**C-axis phonon-limited resistivity at 300 K and Drude plasma energy for a set of crystals of space group P4/nmm**

We calculated the c-axis phonon-limited resistivity at 300 K and Drude plasma energy of 16 crystals of space group P4/nmm with PBEsol, using the unnamed plane-wave code, and collected the results in the table below. We list the mean atomic mass for reference. It is taken from the formula rather than computed.

| crystal | c-axis phonon-limited resistivity at 300 K (μΩ cm) | Drude plasma energy (eV) | mean atomic mass (u) |
|---|---|---|---|
| WMo | 6.5 | 7.6 | 139.9 |
| TiAu | 29.8 | 4.0 | 122.4 |
| NbWC | 22.4 | 6.4 | 96.3 |
| PtRh | 8.9 | 7.6 | 149.0 |
| HfTiSi | 54.5 | 3.9 | 84.8 |
| ZrS | 105.9 | 6.3 | 61.6 |
| ZrTaN | 28.3 | 5.3 | 95.4 |
| ScTiSi | 118.1 | 2.8 | 40.3 |
| ScHfAl | 82.5 | 2.8 | 83.5 |
| TiTaCu | 53.2 | 5.3 | 97.5 |
| TiRuGe | 42.3 | 3.3 | 73.9 |
| TiGeSb | 60.6 | 4.0 | 80.8 |
| ScHfSn | 109.9 | 3.0 | 114.1 |
| BaMgGa | 461.7 | 3.0 | 77.1 |
| CaGaN | 61.1 | 4.2 | 41.3 |
| TiCuMo | 18.5 | 4.6 | 69.1 |

As a rule of thumb for this table, the higher the c-axis phonon-limited resistivity at 300 K, the lower the Drude plasma energy, although the trend is not strict. One exception is ZrS compared with TiRuGe: ZrS has the higher c-axis phonon-limited resistivity at 300 K of the two (105.9 μΩ cm against 42.3 μΩ cm), yet its Drude plasma energy is higher (6.3 eV against 3.3 eV). The c-axis phonon-limited resistivity at 300 K is highest for BaMgGa (461.7 μΩ cm) and lowest for WMo (6.5 μΩ cm).